# Computed maximum atomic spin moment and change in volume per atom for point defects in crystals that contain tantalum

The maximum atomic spin moment and change in volume per atom reported here for 6 point defects in crystals that contain tantalum are calculated values. They were obtained with GPAW, using PBEsol.

```
crystal,crystal structure,defect,max. spin moment of an atom (μB),change in volume (%)
TaBO4,I4_1/amd,"Si-doped, cell of 36 atoms",0.18,3.5
Ta2O5,C2/m,5% N,0.26,2.4
TaNbCo4,F-43m,"Hf-doped, cell of 24 atoms",0.29,0.8
TaMnSi,P-62m,"Ga-doped, cell of 27 atoms",0.91,0.6
TaFe2,cubic Laves,"Nb-doped, cell of 24 atoms",1.38,-0.1
TaCu3S4,P-43m,"Co-doped, cell of 32 atoms",1.51,-0.6
```

Of the crystals listed, Si-doped TaBO4 has the largest change in volume per atom (3.5 %) and Co-doped TaCu3S4 the smallest change in volume per atom (−0.6 %). Sorting the table by change in volume per atom gives the same sequence of crystals as sorting it by maximum atomic spin moment, but in reverse.